Table of maximum zone-centre phonon frequency without LO shift and elastic constant C11 for crystals that contain lutetium

None of the values in this table are measured. The maximum zone-centre phonon frequency without LO shift and elastic constant C11 of these 11 crystals that contain lutetium come from SevenNet-l3i5+D3(BJ) calculations carried out in SevenNet.

```
crystal             max. phonon at Γ, no LO shift (cm⁻¹)  C11 (GPa)
LaLuAl2O6 (P4/mmm)                                 847.0      327.4
LuAlGa2S6 (R3)                                     376.2      139.3
LuScO3 (R3m)                                       602.5      261.6
LuAl3O6 (R-3)                                      782.0      363.0
LuYO3 (P3m1)                                       512.9      258.9
LuScF6 (P-3m1)                                     597.9      168.7
LaLuNb2O8 (I-4)                                    772.9      219.2
LaLuO3 (P3m1)                                      516.5      201.7
LuScAl2O6 (P-3m1)                                  762.7      292.9
LuScO3 (R-3c)                                      631.5      253.3
LuNbSi2O8 (I-4m2)                                 1037.0      402.1
```

The maximum zone-centre phonon frequency without LO shift runs from 376.2 cm⁻¹ for LuAlGa2S6 up to 1037.0 cm⁻¹ for LuNbSi2O8. As a rule, the crystals with a higher elastic constant C11 also have a higher maximum zone-centre phonon frequency without LO shift, though the rule is not strict. LuScO3 (R3m) and LaLuNb2O8 run against this: LuScO3 (R3m) has the higher elastic constant C11 (261.6 GPa against 219.2 GPa), yet its maximum zone-centre phonon frequency without LO shift is lower (602.5 cm⁻¹ against 772.9 cm⁻¹).